Below, 7 crystals of space group Cm that contain arsenic are listed together with their maximum zone-centre phonon frequency without LO shift, density and minimum optical phonon frequency, which were obtained from PBE calculations in VASP.

| crystal | max. phonon at Γ, no LO shift (cm⁻¹) | density (g/cm³) | min. optical phonon at Γ (cm⁻¹) |
|---|---|---|---|
| GaIn5As6 | 223 | 5.290 | 44 |
| Ga2In3As5 | 239 | 5.248 | 48 |
| Ga4Sb2AsP | 324 | 5.003 | 46 |
| AlGa3Sb2As2 | 339 | 4.842 | 49 |
| AlGaInAs3 | 337 | 4.730 | 61 |
| Al3In2SbAs4 | 341 | 4.515 | 38 |
| AlGa3As2P2 | 415 | 4.183 | 66 |

Where the density is higher, the maximum zone-centre phonon frequency without LO shift is mostly lower. Against the trend, a higher density is found for AlGa3Sb2As2 than for AlGaInAs3 (4.842 g/cm³ and 4.730 g/cm³), whereas the maximum zone-centre phonon frequency without LO shift of AlGa3Sb2As2 is higher: 339 cm⁻¹, compared with 337 cm⁻¹. Among the crystals, 4 contain aluminium. Their mean density is 4.567 g/cm³, against 5.180 g/cm³ for the remainder.